# A survey of crystals that contain copper: computed net spin moment per atom and formation energy

Gathered in the table are 10 crystals that contain copper, together with their net spin moment per atom and formation energy as calculated with GPAW using PBEsol. The mean atomic mass given in the table is not a calculated result but follows directly from the chemical formula.

| crystal | structure | mean atomic mass (u) | net moment per atom (μB) | formation energy (eV/atom) |
|---|---|---|---|---|
| Cu2SiSnO6 | R3 | 37 | 0.200 | -1.402 |
| Mn2AlCu | Pmmm | 50 | 1.322 | 0.030 |
| CuPb2H4BrClO4 | P4mm | 51 | 0.077 | -1.034 |
| Ti2CoCu | P4mm | 55 | 0.156 | -0.141 |
| Cu2SeO | P-6m2 | 56 | 0.042 | -0.061 |
| MnAl5Co2CuPt | Pm | 57 | 0.171 | -0.515 |
| Mn3Cu3Sn2 | P4mm | 74 | 0.950 | 0.107 |
| CoNi4Cu2Pt | P3m1 | 77 | 0.519 | 0.074 |
| Fe6CuSn4 | R-3m | 79 | 1.134 | 0.094 |
| CoCu2Pt2Rh | Pmm2 | 113 | 0.519 | 0.009 |

The largest net spin moment per atom in the set belongs to Mn2AlCu (1.322 μB), and the smallest to Cu2SeO (0.042 μB). In most of these crystals a higher formation energy is matched by a larger net spin moment per atom, although this holds as a tendency rather than a rule. One pair that goes against it is Cu2SeO and Cu2SiSnO6. Although Cu2SeO has the higher formation energy, -0.061 eV/atom compared with -1.402 eV/atom, its net spin moment per atom of 0.042 μB is smaller than the 0.200 μB of Cu2SiSnO6. Averaged over the 3 crystals that contain oxygen, the net spin moment per atom is 0.106 μB, while the other crystals average 0.682 μB.